Here are 7 crystals of space group Fddd with their minimum direct gaps, calculated with WC using SIESTA. All structures had been relaxed beforehand with PBE. The mean atomic mass in the table is not a calculated result. It follows directly from the formula.

```
crystal	minimum direct gap (eV)	mean atomic mass (u)
SrMn2O4	1.89	37.4
Na2PtO3	1.49	48.2
CaMn2O4	1.46	30.6
K2Au2GeSe4	1.30	95.6
MgMn2O4	1.05	28.3
Mn2CdO4	0.90	40.9
Mn2HgO4	0.59	53.5
```

SrMn2O4 has the largest minimum direct gap in the table, at 1.89 eV, and Mn2HgO4 the smallest, at 0.59 eV. For these crystals, the mean atomic mass does not follow the minimum direct gap in any obvious way.